Computed band gaps across crystals of four elements

Here are 8 crystals of four elements, with their band gaps as calculated with M05-2X using VASP 6.6.1. Structural relaxation was done beforehand, with PBEsol. Unlike the other columns, the mean atomic mass needs no calculation, since the formula alone fixes it.

```json
[
  {"crystal": "GdCN2F", "structure": "Cmcm", "mean atomic mass (u)": 43.3, "band gap (eV)": 6.66},
  {"crystal": "LaCN2F", "structure": "Cmcm", "mean atomic mass (u)": 39.6, "band gap (eV)": 6.65},
  {"crystal": "Cs2AgBiCl6", "structure": "Fm-3m", "mean atomic mass (u)": 79.5, "band gap (eV)": 5.46},
  {"crystal": "Cs2AgSbCl6", "structure": "Fm-3m", "mean atomic mass (u)": 70.8, "band gap (eV)": 4.58},
  {"crystal": "MgGaInTe4", "structure": "I-4", "mean atomic mass (u)": 102.7, "band gap (eV)": 4.28},
  {"crystal": "GaInCdTe4", "structure": "I-4", "mean atomic mass (u)": 115.3, "band gap (eV)": 4.08},
  {"crystal": "GaInHgTe4", "structure": "I-4", "mean atomic mass (u)": 127.9, "band gap (eV)": 3.75},
  {"crystal": "CaGaInTe4", "structure": "I-4", "mean atomic mass (u)": 105.0, "band gap (eV)": 3.50}
]
```

Looking at band gap alone, GdCN2F leads with 6.66 eV, and CaGaInTe4 trails with 3.50 eV. Where the mean atomic mass is higher, the band gap is mostly smaller. The tendency has exceptions, among them GdCN2F and LaCN2F. Although the mean atomic mass of GdCN2F is higher, at 43.3 u against 39.6 u, its band gap is larger: 6.66 eV against 6.65 eV. On average, the band gap comes to 3.90 eV for the 4 crystals that contain indium, and to 5.84 eV for the rest. Not every crystal listed here is guaranteed to be makeable. Calculations of this kind cannot settle that, and some exist only on paper.